## Calculated band gaps: crystals that contain titanium

Calculated band gaps of 10 crystals that contain titanium are given below. Method: BEEF-vdW. Program: VASP. Before these calculations, all structures had been relaxed with HSE06. Mean atomic mass is fixed by the formula and is not a calculated quantity.

| crystal | band gap (eV) | mean atomic mass (u) |
|---|---|---|
| Ca2Ti2S5O (Fmm2) | 0.276 | 35 |
| TiSi3O8 (P3m1) | 4.323 | 22 |
| TiO2 (P6_3/mmc) | 3.381 | 27 |
| Ca2Ti2S3O3 (Fmm2) | 0.743 | 32 |
| Na4TiZn2SnSe6S2 (Cm) | 0.761 | 58 |
| Na2TiZnSe3S (Cm) | 0.679 | 54 |
| CaTiO3 (I4/mcm) | 2.368 | 27 |
| Ti3SiO8 (P3m1) | 3.417 | 25 |
| TiSiO4 (P6_3mc) | 4.145 | 23 |
| Ca2Ti2SO5 (Fmm2) | 2.318 | 29 |

The largest band gap belongs to TiSi3O8, at 4.323 eV. The smallest belongs to Ca2Ti2S5O, at 0.276 eV. The table shows a tendency toward a smaller band gap in crystals with a higher mean atomic mass. Compare Na4TiZn2SnSe6S2 and Ca2Ti2S5O: mean atomic mass 58 u against 35 u, band gap 0.761 eV against 0.276 eV. Here the higher mean atomic mass comes with a band gap that is larger.